### Calculated Young's modulus, volume per atom and transverse speed of sound of crystals of four elements

Below are the Young's modulus, volume per atom and transverse speed of sound of 20 crystals of four elements. The values come from SevenNet-l3i5 calculations done in SevenNet 0.13.0, not from measurement.

| crystal | structure | Young's modulus (GPa) | volume per atom (Å³) | transverse speed of sound (km/s) |
|---|---|---|---|---|
| TaAlPb2O6 | Amm2 | 240.8 | 12.6 | 3.17 |
| Co3IrSi3Ge | R3 | 158.7 | 12.0 | 2.56 |
| MgHg3Se2S2 | R3m | 38.5 | 27.9 | 1.50 |
| Nb3AlPtW3 | R3 | 181.9 | 16.7 | 2.27 |
| Sr2RuSnO6 | C2/m | 129.1 | 13.3 | 2.78 |
| Fe2Co5NiPt8 | I-42m | 145.7 | 13.3 | 1.82 |
| NbCrSi3C5 | P3m1 | 188.4 | 11.3 | 4.10 |
| TiTaSiC | R3m | 180.7 | 13.4 | 2.87 |
| MnFeNi3Pt3 | P-4m2 | 196.9 | 12.7 | 2.25 |
| Y2TiAlO6 | P4/mmm | 202.9 | 11.0 | 3.80 |
| Cd2Si2SbAs3 | C2 | 46.9 | 26.3 | 1.88 |
| Mg2Cd2SeS3 | Cm | 44.6 | 25.6 | 2.13 |
| ScAl3Ga4O12 | R3 | 240.7 | 9.8 | 4.27 |
| TiNb2CN2 | P3m1 | 310.1 | 10.7 | 4.10 |
| CoNi2RuB4 | Pm | 191.1 | 8.6 | 2.98 |
| ZnCd2HgTe4 | P3m1 | 33.8 | 34.9 | 1.45 |
| Al2GaB3N6 | P3m1 | 181.8 | 8.5 | 4.12 |
| Ga2InAs2P | P3m1 | 75.8 | 24.6 | 2.46 |
| SnPbBi2O6 | R-3 | 75.2 | 16.9 | 1.88 |
| W2MoSi4Ge2 | Imm2 | 247.5 | 14.3 | 3.18 |

In most cases, the crystal with the higher transverse speed of sound has the smaller volume per atom. Compare Ga2InAs2P and Fe2Co5NiPt8: Ga2InAs2P has a higher transverse speed of sound, 2.46 km/s against 1.82 km/s, and still its volume per atom of 24.6 Å³ is larger than the 13.3 Å³ of Fe2Co5NiPt8.

The largest volume per atom belongs to ZnCd2HgTe4, at 34.9 Å³. The smallest belongs to Al2GaB3N6, at 8.5 Å³. If we take only the 3 crystals that contain cadmium, the mean volume per atom is 28.9 Å³, compared with 14.0 Å³ for the remaining ones.